# The distance to the site's neighbours, density of states near the Fermi level, substitution energy and change in volume per atom of point defects in crystals that contain nitrogen

Calculations with PBE, performed in VASP, provide the distance to the site's neighbours, density of states near the Fermi level, substitution energy and change in volume per atom of 8 point defects in crystals that contain nitrogen, which are shown in the table.

| crystal | crystal structure | defect | mean distance to neighbours (Å) | DOS within 0.4 eV of the Fermi level (states/eV per atom) | substitution energy (eV) | change in volume (%) |
|---|---|---|---|---|---|---|
| TiN | rock salt | Nb-doped, cell of 32 atoms | 2.171 | 0.42 | 1.5 | 0.873 |
| ZrNbN2 | P-3m1 | C-doped, cell of 32 atoms | 2.240 | 0.33 | 0.9 | 0.238 |
| HfN | rock salt | H-doped, cell of 32 atoms | 2.248 | 0.29 | 2.8 | -0.081 |
| Zr3VN4 | Pm-3m | Ta-doped, cell of 32 atoms | 2.260 | 0.34 | 0.2 | 0.432 |
| WMoN2 | P6_3/mmc | Zr-doped, cell of 32 atoms | 2.271 | 0.40 | -2.7 | 1.024 |
| Ti2CN | R-3m | Pb-doped, cell of 28 atoms | 2.303 | 0.35 | 9.1 | 4.346 |
| Ga2PN | P3m1 | S-doped, cell of 36 atoms | 2.488 | 0.06 | -1.2 | 3.975 |
| Zr2CN | P-3m1 | Cl-doped, cell of 36 atoms | 2.568 | 0.29 | 0.5 | 2.098 |

- Among the crystals in the table, Cl-doped Zr2CN has the largest distance to the site's neighbours, at 2.568 Å, and Nb-doped TiN the smallest, at 2.171 Å.
- As a rule, though not without exceptions, the crystals whose distance to the site's neighbours is larger are also those whose change in volume per atom is larger.
- A case that does not fit is that of H-doped HfN and Nb-doped TiN. The distance to the site's neighbours is 2.248 Å for H-doped HfN and 2.171 Å for Nb-doped TiN, and the change in volume per atom is -0.081 % and 0.873 %, so the crystal with the larger distance to the site's neighbours here has the smaller change in volume per atom.

These are neutral defects, and their energies assume that atoms are exchanged with the pure elements.